# Selenium vacancies in crystals that contain selenium: maximum shift of a host atom and outward shift of the neighbours

This table holds calculated maximum shift of a host atom and outward shift of the neighbours for 9 selenium vacancies in crystals that contain selenium. The calculations used PBEsol as implemented in the unnamed plane-wave code.

| crystal | crystal structure | defect | max. shift of a host atom (Å) | mean outward shift of neighbours (Å) |
|---|---|---|---|---|
| CsSeO4 | I4_1/amd | Se vacancy, cell of 23 atoms | 1.028 | −0.75 |
| Cd8Te3Se5 | Cm | Se vacancy (site 3 of 5), cell of 31 atoms | 0.863 | −0.25 |
| BaAl2Se2S2 | Cccm | Se vacancy, cell of 41 atoms | 0.241 | −0.20 |
| GaInSe2 | – | Se vacancy (next to 3 Ga), sheet, cell of 47 atoms | 0.407 | −0.17 |
| ZnHg3Se2S2 | Pmm2 | Se vacancy, cell of 31 atoms | 0.778 | −0.11 |
| Mg2SnPbSe4 | Pmm2 | Se vacancy (site 2 of 4), cell of 31 atoms | 0.354 | −0.07 |
| ZnCd2TeSe2 | Cm | Se vacancy (next to 2 Cd and 2 Zn), cell of 35 atoms | 0.795 | −0.04 |
| ThSeO | P4/nmm | Se vacancy, cell of 23 atoms | 0.064 | −0.03 |
| Bi2Se | P-3m1 | Se vacancy (6-fold site), cell of 35 atoms | 0.110 | 0.03 |

For the Se vacancy in Bi2Se the outward shift of the neighbours is 0.03 Å, the largest outward shift of the neighbours listed. For the Se vacancy in CsSeO4 it is −0.75 Å, the smallest outward shift of the neighbours listed. In most cases, the outward shift of the neighbours is smaller where the maximum shift of a host atom is larger. Compare the Se vacancy in ZnCd2TeSe2 and the Se vacancy in BaAl2Se2S2: maximum shift of a host atom 0.795 Å against 0.241 Å, outward shift of the neighbours −0.04 Å against −0.20 Å. Despite the larger maximum shift of a host atom, the Se vacancy in ZnCd2TeSe2 has the larger outward shift of the neighbours.